Here we consider 11 crystals of space group P-3m1 that contain nickel and report their volume per atom, formation energy and density, which were calculated at the SevenNet-l3i5 level with SevenNet.

| crystal | volume per atom (Å³) | formation energy (eV/atom) | density (g/cm³) |
|---|---|---|---|
| CoNi2Si6 | 13.11 | -0.4240 | 4.9 |
| TiAl3Ni2 | 13.55 | -0.5537 | 5.0 |
| Al3Ni2Ru | 12.53 | -0.7139 | 6.6 |
| Cr3NiSb4 | 19.98 | -0.0142 | 7.3 |
| Ga3Ni2 | 14.10 | -0.4182 | 7.7 |
| Ni5CuSn6 | 17.56 | -0.2054 | 8.4 |
| Co2NiPdSn4 | 18.15 | -0.1843 | 8.7 |
| FeNi5 | 10.95 | 0.0201 | 8.8 |
| Co3Ni2Pd | 11.71 | 0.0087 | 9.5 |
| Ni2Pd | 12.67 | 0.0599 | 9.8 |
| NiPd | 13.60 | 0.0837 | 10.1 |

Of all entries, NiPd shows the highest density and CoNi2Si6 the lowest. On the whole, the density is higher where the formation energy is higher, although the trend is not strict.

An example of an exception is provided by CoNi2Si6 and Al3Ni2Ru. The formation energy is higher for CoNi2Si6 (-0.4240 eV/atom) than for Al3Ni2Ru (-0.7139 eV/atom), but the density is lower for CoNi2Si6, at 4.9 g/cm³ against 6.6 g/cm³. The comparison of Cr3NiSb4 with Ni5CuSn6 gives a further case of this kind. With a formation energy of -0.0142 eV/atom, Cr3NiSb4 lies above Ni5CuSn6 at -0.2054 eV/atom, and still its density (7.3 g/cm³) is lower than that of Ni5CuSn6 (8.4 g/cm³). Although the formation energy of CoNi2Si6 (-0.4240 eV/atom) is close to that of Ga3Ni2 (-0.4182 eV/atom), the density is quite different: 4.9 g/cm³ for CoNi2Si6 against 7.7 g/cm³ for Ga3Ni2. If we separate the 4 crystals that contain palladium from the rest, their mean density is 9.5 g/cm³, against 7.0 g/cm³ for the others.